## Computed ionisation energy, band gap and electron affinity for a set of films that contain fluorine

For 9 films that contain fluorine, the ionisation energy, band gap and electron affinity were calculated with HSE06@PBE in GPAW. The values are given below. Prior to these calculations, all structures had been relaxed with PBEsol.

| crystal | crystal structure | film | ionisation energy (eV) | band gap (eV) | electron affinity (eV) |
|---|---|---|---|---|---|
| NaZnF3(001) | Pnma | 10.8 Å | 9.2 | 6.2 | 3.1 |
| LuF3(10-10) | P-3m1 | 10.1 Å | 11.1 | 9.2 | 1.9 |
| Li2HfF6(10-10) | P-31m | 8.6 Å | 10.6 | 9.7 | 0.9 |
| SrCa2F6(100) | I4/mmm | 7.8 Å | 8.5 | 7.6 | 0.9 |
| Zn3Hg2F10(001) | – | 8 Å, Hg at the surface | 8.7 | 4.7 | 4.0 |
| PbClF(100) | P4/nmm | 4.1 Å | 7.8 | 4.8 | 3.0 |
| ZnPbPF(100) | P4/nmm | 7.9 Å | 5.1 | 1.8 | 3.3 |
| Cs2HF(11-20) | R-3m | 8.6 Å | 3.8 | 3.1 | 0.7 |
| Cs2InAgF6(110) | Fm-3m | 6.4 Å | 7.8 | 4.5 | 3.3 |

A larger band gap tends to go with a higher ionisation energy, though not in every case. Li2HfF6(10-10) and LuF3(10-10) run against this. Li2HfF6(10-10) has the larger band gap (9.7 eV against 9.2 eV), but its ionisation energy, 10.6 eV, is lower than the 11.1 eV of LuF3(10-10). Band gap: maximum for Li2HfF6(10-10) (9.7 eV), minimum for ZnPbPF(100) (1.8 eV).